### Results for crystals of space group Pm: volume per atom and density

The table below lists the volume per atom and density of 10 crystals of space group Pm. All values were calculated with MACE-MPA-0 in MACE.

| crystal | volume per atom (Å³) | density (g/cm³) |
|---|---|---|
| Pt2Ir2SiGe3 | 15.924 | 13.303 |
| Ca2Br3Cl | 32.895 | 2.989 |
| Hf2TiSiO8 | 11.463 | 6.771 |
| ScAl4Ga2InO12 | 10.939 | 4.548 |
| LiAl2FeNi2 | 11.948 | 5.423 |
| AlIn2AsN2 | 17.349 | 5.736 |
| Zr2N2O | 11.582 | 6.494 |
| Si4Ge3SnPb3C5 | 18.012 | 6.514 |
| TiNb3Ru5Mo | 15.519 | 9.928 |
| Mn2Rh2SbAs3 | 16.437 | 8.362 |

In these data, the density and the volume per atom appear unrelated. A crystal's density equals the mean mass of its atoms over the volume each atom occupies. For masses in u and volumes in Å³, the factor 1.6605 converts this ratio to g/cm³.